Each row of the table is one of 7 crystals with the cubic Laves structure. The density and lattice parameter a are given for each. The calculations used PET-MAD-S 1.6 and were run in UPET.

| crystal | density (g/cm³) | a (Å) |
|---|---|---|
| Au2As | 13.472 | 7.73 |
| NbCo2 | 9.440 | 6.67 |
| YRh2 | 9.216 | 7.52 |
| KBi2 | 7.049 | 9.51 |
| LuAl2 | 6.612 | 7.72 |
| SrZn2 | 5.370 | 8.14 |
| ScAl2 | 3.074 | 7.53 |

Which crystal has the largest lattice parameter a? It is KBi2, at 9.51 Å. The smallest belongs to NbCo2, at 6.67 Å. Look at the density and lattice parameter a columns side by side. No clear trend appears in this set.